# Table of band gap, density and volume per atom for crystals of space group Amm2

For each of 7 crystals of space group Amm2 the table gives band gap, density and volume per atom from revPBE calculations run in VASP 6.6.1.

| crystal | band gap (eV) | density (g/cm³) | volume per atom (Å³) |
|---|---|---|---|
| KLaHf2O6 | 3.567 | 7.289 | 14.4 |
| KScHf2O6 | 3.413 | 6.247 | 14.3 |
| KHf2BiO6 | 3.477 | 7.928 | 14.7 |
| KYHf2O6 | 4.060 | 6.751 | 14.3 |
| SiGe7 | 0.000 | 4.626 | 24.1 |
| MgCd3Se4 | 0.941 | 4.693 | 30.0 |
| TaSbO5 | 0.919 | 6.338 | 14.3 |

In this table, a larger band gap usually comes with a higher density. The tendency fails for KYHf2O6 compared with KHf2BiO6. Its band gap is larger (4.060 eV against 3.477 eV), but its density is lower (6.751 g/cm³ against 7.928 g/cm³). Going down the group in KScHf2O6 6.247 g/cm³, KYHf2O6 6.751 g/cm³, KLaHf2O6 7.289 g/cm³, each substitution increases the density. The 4 crystals that contain potassium have a mean density of 7.054 g/cm³, the others one of 5.219 g/cm³.

revPBE tends to give band gaps below the measured values.